The following table gives the calculated band gap, effective electron mass and effective hole mass of 8 crystals that contain tantalum. The calculations were carried out with GLLB-SC in GPAW 26.7.0. All calculations were performed on structures that had been relaxed with r2SCAN beforehand.

| crystal | structure | band gap (eV) | electron mass (mₑ) | hole mass (mₑ) |
|---|---|---|---|---|
| TaVO5 | P2_1/m | 3.015 | 3.38 | 2.8 |
| TaVO5 | Pmm2 | 2.195 | 2.59 | 3.0 |
| Ta3N5 | Imm2 | 2.694 | 1.56 | 0.7 |
| KTaO3 | Pnma | 4.295 | 1.37 | 2.0 |
| TaAlSiGeO8 | I-4m2 | 6.431 | 1.24 | 1.6 |
| NaTaN2 | R-3m | 2.616 | 0.71 | 0.4 |
| ScTaO4 | I-4m2 | 5.236 | 0.65 | 2.2 |
| TaN | I4_1md | 1.018 | 0.51 | 0.2 |

A tendency is seen for the effective hole mass to increase with the effective electron mass: crystals with a larger effective electron mass mostly show a larger effective hole mass. An exception is provided by Ta3N5 and ScTaO4. The effective electron mass is larger for Ta3N5, at 1.56 mₑ compared with 0.65 mₑ, yet the effective hole mass of Ta3N5 is smaller, at 0.7 mₑ compared with 2.2 mₑ. Among the crystals listed, TaVO5 (Pmm2) has the largest effective hole mass, at 3.0 mₑ, whereas the smallest effective hole mass, 0.2 mₑ, belongs to TaN. Averaged over the 5 crystals that contain oxygen, the effective hole mass amounts to 2.3 mₑ. For the rest of the table the corresponding mean is 0.4 mₑ.